The table below lists the estimated Vickers hardness and volume per atom of 14 crystals of space group P3m1 that contain nitrogen, calculated with MACE-MPA-0 in MACE.

| crystal | estimated Vickers hardness (GPa) | volume per atom (Å³) |
|---|---|---|
| Al2GaN3 | 16.4 | 11.0 |
| GaAlN2 | 15.9 | 11.2 |
| Ga3AlN4 | 15.5 | 11.4 |
| AlGa2N3 | 15.2 | 11.3 |
| Al2Ga3InN6 | 13.7 | 12.0 |
| Al2InN3 | 13.1 | 12.2 |
| AlGaInN3 | 12.2 | 12.6 |
| Al3GaPN3 | 10.7 | 12.8 |
| AlGa2PN2 | 8.5 | 13.9 |
| Al2PN | 8.2 | 15.2 |
| Al3P2N | 5.9 | 17.2 |
| Al3In3As2N4 | 5.8 | 17.2 |
| Ga3AsPN | 5.2 | 18.7 |
| In6AsP2N3 | 4.1 | 21.2 |

At 16.4 GPa, Al2GaN3 has the highest estimated Vickers hardness in the table, and In6AsP2N3, at 4.1 GPa, has the lowest. As a rule, though with some exceptions, the volume per atom is smaller for crystals whose estimated Vickers hardness is higher. The tendency does not hold for Ga3AlN4 and AlGa2N3: Ga3AlN4 has the higher estimated Vickers hardness of the two, 15.5 GPa against 15.2 GPa, but its volume per atom, 11.4 Å³, is larger than that of AlGa2N3, 11.3 Å³. Averaged over the 3 crystals that contain arsenic, the estimated Vickers hardness is 5.0 GPa. The remaining crystals give a mean of 12.3 GPa.

Such calculations leave open whether all the crystals listed can be made, and some exist only as theoretical structures.